The following 6 crystals of the CsCl type that contain tungsten were calculated with PBEsol. The program was Quantum ESPRESSO 7.5. The table shows their mean nearest-neighbour distance, Debye temperature and density. The mean atomic mass depends only on the formula. It is therefore not an outcome of the calculations.

| crystal | mean nearest-neighbour distance (Å) | elastic Debye temperature (K) | density (g/cm³) | mean atomic mass (u) |
|---|---|---|---|---|
| WSi | 2.6240 | 314 | 12.65 | 106.0 |
| VW | 2.6388 | 314 | 13.78 | 117.4 |
| CrW | 2.5933 | 431 | 14.58 | 117.9 |
| NbW | 2.7742 | 331 | 13.98 | 138.4 |
| WMo | 2.7193 | 414 | 15.01 | 139.9 |
| ReW | 2.7001 | 362 | 20.28 | 185.0 |

A trend is visible. Crystals with a higher density mostly show a higher Debye temperature. Not every pair follows this. ReW has a density of 20.28 g/cm³, and CrW one of 14.58 g/cm³. The Debye temperature of ReW is lower, however, at 362 K compared with 431 K.